# Volume per atom, c-axis phonon-limited resistivity at 300 K, density of states near the Fermi level and c-axis product of resistivity and mean free path across crystals that contain aluminium

Using the unnamed code with PBEsol, the volume per atom, c-axis phonon-limited resistivity at 300 K, density of states near the Fermi level and c-axis product of resistivity and mean free path were calculated for 11 crystals that contain aluminium, and the results are collected below.

| crystal | structure | volume per atom (Å³) | c-axis phonon-limited resistivity at 300 K (μΩ cm) | DOS within 0.2 eV of the Fermi level (states/eV per atom) | c-axis product of resistivity and mean free path (×10⁻¹⁶ Ω m²) |
|---|---|---|---|---|---|
| Ti2Al | P6_3/mmc | 16.093 | 41.8 | 1.13 | 9.611 |
| TaAlCoRh | P4mm | 13.379 | 14.4 | 0.63 | 9.210 |
| TiAlAg2 | P4mm | 16.140 | 20.4 | 0.62 | 11.106 |
| Hf2Al3Ir | R-3m | 16.410 | 20.5 | 0.62 | 12.481 |
| TiAl2Ru3 | P-3m1 | 13.498 | 17.4 | 0.60 | 11.196 |
| AlCu2Pt | P-3m1 | 13.259 | 13.1 | 0.42 | 17.780 |
| Al3Os2 | I4/mmm | 13.619 | 42.5 | 0.40 | 37.163 |
| NaAlGa | P4/nmm | 21.253 | 55.5 | 0.38 | 26.790 |
| Ti2AlC | R-3m | 13.688 | 48.6 | 0.37 | 58.751 |
| AlCuAg | P3m1 | 14.535 | 6.0 | 0.30 | 9.115 |
| TaAlC2 | R-3m | 10.319 | 23.2 | 0.16 | 17.827 |

- In terms of c-axis phonon-limited resistivity at 300 K, NaAlGa (55.5 μΩ cm) and AlCuAg (6.0 μΩ cm) mark the two ends of the range.
- As a rule, though not without exception, the crystals with a larger c-axis product of resistivity and mean free path also show a higher c-axis phonon-limited resistivity at 300 K.
- The tendency does not hold for AlCu2Pt and Ti2Al. Although AlCu2Pt has a larger c-axis product of resistivity and mean free path (17.780 ×10⁻¹⁶ Ω m², against 9.611 ×10⁻¹⁶ Ω m² for Ti2Al), its c-axis phonon-limited resistivity at 300 K of 13.1 μΩ cm is lower than the 41.8 μΩ cm of Ti2Al.